# Computed band gap, Young's modulus and bulk modulus of selected crystals that contain oxygen

We report calculated band gap, Young's modulus and bulk modulus for 11 crystals that contain oxygen. Calculations used PBE in the unnamed code.

\begin{tabular}{lrrrr}
\hline
crystal & structure & band gap (eV) & Young's modulus (GPa) & bulk modulus (GPa) \\
\hline
InCu3O2 & Pmma & 0.000 & 26.71 & 62.4 \\
SrCaNb2O6 & P4/mmm & 0.000 & 194.13 & 176.2 \\
CrW2O9 & Cmmm & 0.000 & 264.99 & 168.1 \\
FeO & R-3m & 0.000 & 144.09 & 177.7 \\
Al2MoO6 & P4\_2/mnm & 0.863 & 307.24 & 207.4 \\
LiTi2BiO6 & P4/mmm & 2.022 & 195.69 & 177.7 \\
Sr2MgWO6 & Fm-3m & 2.879 & 202.74 & 130.4 \\
Ba2HfTiO6 & Amm2 & 2.923 & 204.57 & 126.7 \\
Sr2ZrTiO6 & Amm2 & 2.928 & 135.60 & 122.8 \\
LaGaB2O6 & R3 & 3.526 & 94.80 & 101.0 \\
Si3GeO8 & Immm & 3.537 & 425.45 & 250.4 \\
\hline
\end{tabular}

Despite similar Young's modulus (194.13 GPa for SrCaNb2O6, 195.69 GPa for LiTi2BiO6), the band gap differs markedly: 0.000 eV against 2.022 eV. The data give no consistent trend linking band gap to Young's modulus.

Calculations of this type do not determine synthesisability. Several of the crystals considered may exist only on paper.